### Calculated Debye temperature, elastic constant C13 and band gap of crystals of space group P6_3/m

The following table summarises calculated Debye temperature, elastic constant C13 and band gap for 7 crystals of space group P6_3/m, obtained with PBE in the unnamed plane-wave code. Compared with measurement, band gaps from PBE are usually too small.

```
crystal  elastic Debye temperature (K)  C13 (GPa)  band gap (eV)
Hf3Ru2                           201.7      111.4            0.0
Si3N4                            933.5      105.1            4.3
Ge3N4                            559.9       84.1            1.8
Sc3Ru2                           289.9       81.2            0.0
Sr3AlN3                          354.6       44.4            0.5
Sr3GaN3                          352.0       40.3            0.6
Ge3P4                            266.4       33.5            0.0
```

On the whole, the band gap follows the Debye temperature, with crystals of higher Debye temperature mostly showing a larger band gap. The trend does not hold for every pair. For Sr3AlN3 the Debye temperature is 354.6 K, higher than the 352.0 K of Sr3GaN3, but the band gap of Sr3AlN3 is 0.5 eV, which is smaller than the 0.6 eV found for Sr3GaN3. Averaged over the 4 crystals that contain nitrogen, the band gap is 1.8 eV, compared with 0.0 eV for the others.